## Data on crystals of three elements: minimum direct gap and effective electron mass

For 13 crystals of three elements, the minimum direct gap and effective electron mass were calculated with AK13 using VASP 6.6.1, and the results are given below. All calculations use crystal structures relaxed previously with HSE06.

```
crystal  structure  minimum direct gap (eV)  electron mass (mₑ)
ZnGeO3         R-3                    3.665                0.30
MgSiO3         R-3                    8.155                0.47
CaGe2O5       C2/c                    3.847                0.44
GaBiO3          Cm                    4.133                0.51
InAlN2        P3m1                    1.804                0.23
AlInAs2       P3m1                    1.646                0.14
InAlSb2       P3m1                    1.149                0.10
CaSn2O5       C2/c                    2.888                0.43
HgPbS2       P-4m2                    1.774                0.43
CaPb2O5       C2/c                    1.183                0.36
HgPbTe2      P-4m2                    1.216                0.29
MgSiO3        Cmcm                    6.577                0.44
CaSi2O5       C2/c                    6.893                0.56
```

Of all entries, CaSi2O5 has the largest effective electron mass (0.56 mₑ) and InAlSb2 the smallest (0.10 mₑ). A larger effective electron mass is, as a rule, accompanied by a larger minimum direct gap. CaPb2O5 departs from this pattern relative to InAlN2. Its effective electron mass is larger, 0.36 mₑ against 0.23 mₑ, while its minimum direct gap is smaller, 1.183 eV against 1.804 eV. HgPbS2 and ZnGeO3 also break the tendency: HgPbS2 has the larger effective electron mass (0.43 mₑ against 0.30 mₑ), yet its minimum direct gap is smaller (1.774 eV against 3.665 eV). The effective electron mass decreases steadily in the series CaSi2O5 0.56 mₑ, CaGe2O5 0.44 mₑ, CaSn2O5 0.43 mₑ, CaPb2O5 0.36 mₑ.